The calculations cover 6 crystals of space group C2 that contain arsenic. They were run with PBEsol in VASP 6.6.1. The table collects the resulting minimum optical phonon frequency, Young's modulus, formation energy and lattice parameter c.

| crystal | min. optical phonon at Γ (cm⁻¹) | Young's modulus (GPa) | formation energy (eV/atom) | c (Å) |
|---|---|---|---|---|
| Nb6As5P | 118 | 254.76 | -0.805 | 7.643 |
| B3AsO6 | 126 | 86.86 | -2.170 | 6.294 |
| Al8Sb4As3P | 56 | 86.84 | -0.269 | 8.352 |
| AlIn4As3P2 | 62 | 80.69 | -0.254 | 9.342 |
| AlAgAs2P2 | 41 | 72.13 | -0.080 | 7.196 |
| AlIn3Sb2As2 | 46 | 64.93 | -0.158 | 6.206 |

The highest minimum optical phonon frequency in the table is that of B3AsO6. The lowest is that of AlAgAs2P2. Crystals with a higher minimum optical phonon frequency mostly have a lower formation energy. This is a tendency, not a strict rule. AlIn4As3P2 and Al8Sb4As3P do not fit the tendency. AlIn4As3P2 has a higher minimum optical phonon frequency (62 cm⁻¹, against 56 cm⁻¹ for Al8Sb4As3P). Its formation energy is higher all the same (-0.254 eV/atom, against -0.269 eV/atom).